### Effective hole mass, formation energy and band gap for crystals of space group C2

The following table gives effective hole mass, formation energy and band gap for 9 crystals of space group C2. These are calculated values, obtained with CP2K 2026.2 at the PBE level. Unlike the other columns, the mean atomic mass is fixed by the formula and not calculated.

\begin{tabular}{lrrrr}
\hline
crystal & hole mass (mₑ) & formation energy (eV/atom) & mean atomic mass (u) & band gap (eV) \\
\hline
Al3Ga2InSb6 & 0.06 & -0.1733 & 89 & 0.3 \\
Si5Ge6Sn & 0.10 & 0.0659 & 58 & 0.5 \\
Si11Ge & 0.21 & 0.0077 & 32 & 0.6 \\
K6TaNbS16 & 1.74 & -0.8112 & 43 & 0.7 \\
Hf3Ge3N8 & 1.04 & -0.7530 & 62 & 1.8 \\
SnC3O8 & 3.09 & -0.8640 & 24 & 2.4 \\
Li2TaNbO6 & 1.59 & -2.6221 & 38 & 3.8 \\
LuYSi2O7 & 2.51 & -3.1684 & 39 & 4.8 \\
YAlSi2O7 & 2.53 & -2.9889 & 26 & 4.8 \\
\hline
\end{tabular}

Averaged over the 4 crystals that contain oxygen, the band gap is 3.9 eV. For the others the mean is 0.8 eV. On the whole, crystals with a larger band gap have a lower formation energy. This does not hold for every pair. Si5Ge6Sn has the larger band gap (0.5 eV against 0.3 eV for Al3Ga2InSb6), yet its formation energy is higher: 0.0659 eV/atom against -0.1733 eV/atom.